### Calculated gap between filled and empty levels and maximum atomic spin moment for point defects in crystals that contain zinc

Using SIESTA 5.4.2 with PBEsol, we computed the gap between filled and empty levels and maximum atomic spin moment of 7 point defects in crystals that contain zinc. The results are listed in the table. The atomic positions and cell shapes came from an earlier relaxation with r2SCAN.

```
crystal	crystal structure	defect	gap between filled and empty levels (eV)	max. spin moment of an atom (μB)
ZnAl2Se4	I-4	Al vacancy (site 1 of 2), cell of 34 atoms	0.323	0.405
ZnGeN2	Pna2_1	V-doped, cell of 32 atoms	0.160	0.918
ZnS	wurtzite	Pt-doped, cell of 36 atoms	0.090	0.957
ZnSe	wurtzite	Pt-doped, cell of 36 atoms	0.020	0.930
Zn2CdO3	Cm	12.5% Mn	0.000	4.369
InGaZnO4	R3m	Ca-doped, cell of 28 atoms	0.000	0.078
MgZn2O3	P3m1	N-doped, cell of 24 atoms	0.000	0.607
```

Sorting the crystals by gap between filled and empty levels did not bring them into any recognisable order of maximum atomic spin moment.